The following table gives formation energy, minimum optical phonon frequency and Young's modulus for 15 crystals that contain magnesium. The values were obtained from r2SCAN calculations performed with the unnamed code.

```
crystal      structure  formation energy (eV/atom)  min. optical phonon at Γ (cm⁻¹)  Young's modulus (GPa)
MgZn3O4           P3m1                     −1.9404                             74.2                 120.21
Na4MgTe2Cl2     I4/mmm                     −1.3945                             45.8                  39.46
MgZnSn2O6           R3                     −2.0160                            129.1                 181.48
Y3MgN            Pm-3m                     −0.8498                            117.5                 125.24
MgB2            P6/mmm                     −0.1812                            343.2                 299.14
Mg2SiSnO6           R3                     −2.5983                            203.3                 258.66
Mg3TeS2           P3m1                     −1.4014                             49.0                  48.23
MgZn2Te3          P3m1                     −0.7123                             37.2                  51.71
Mg7ZnSe8          Cmmm                     −1.3370                             62.1                 109.79
MgTa2O6           C2/m                     −3.0492                           −104.5                 139.12
Mg2ZnCdO4         P3m1                     −2.1003                             55.9                 100.53
MgSiO3             R-3                     −2.9595                            289.4                 332.86
Lu2MgHfO6           R3                     −3.6201                            119.4                 197.80
Mg2SnO4           Pbam                     −2.4676                            111.8                 224.51
MgZnO2            Cmmm                     −2.2192                             73.4                  98.65
```

In general, the minimum optical phonon frequency is higher where the Young's modulus is higher, although the trend is not strict. MgTa2O6 and MgZnO2 run against this tendency. The Young's modulus of MgTa2O6 is higher (139.12 GPa against 98.65 GPa), yet its minimum optical phonon frequency is lower (−104.5 cm⁻¹ against 73.4 cm⁻¹). The highest Young's modulus in the table belongs to MgSiO3 (332.86 GPa). The lowest belongs to Na4MgTe2Cl2 (39.46 GPa). The 3 crystals that contain tellurium have a mean Young's modulus of 46.47 GPa, compared with 182.33 GPa for the rest.

Where the table lists a phonon frequency below zero, the value should be read as imaginary. Such a frequency means the structure is unstable in this form. Calculations of this kind do not establish whether all of these crystals can be made, and some of them exist only on paper.